I calculated the distance to the site's neighbours and maximum gap near the Fermi level of 10 point defects in crystals that contain silicon with LDA, using Quantum ESPRESSO 7.5, and collected the results in the table below.

```
crystal    crystal structure                      defect  mean distance to neighbours (Å)  max. gap near the Fermi level (eV)
Si3N4                   P31c   S-doped, cell of 28 atoms                           2.0792                                2.94
Zr2SiGeO8                I-4  Hf-doped, cell of 24 atoms                           2.1734                                4.20
Si3Ge                   C2/m                       25% P                           2.3453                                0.23
SiC                      R3m   N-doped, cell of 40 atoms                           1.9012                                1.39
Si3Ge3N8                  Pm   S-doped, cell of 28 atoms                           2.3222                                1.75
Si3SnO8                 Cmmm                     12.5% N                           1.8576                                3.02
In2Si2O7                C2/m                     14.3% N                           1.6636                                1.72
SiO2                  rutile  Sn-doped, cell of 24 atoms                           1.9662                                4.65
TiSi2O6                 C222                     4.17% F                           1.7522                                3.33
ZrSiO4              I4_1/amd                      25% Sc                           2.1955                                4.77
```

The distance to the site's neighbours and the maximum gap near the Fermi level do not follow each other in any clear way here. In this table Si3Ge with 25% P reaches the largest distance to the site's neighbours, 2.3453 Å, while In2Si2O7 with 14.3% N has the smallest distance to the site's neighbours, 1.6636 Å. Averaged over the 3 crystals that contain germanium, the distance to the site's neighbours is 2.2803 Å. For the rest it is 1.9165 Å.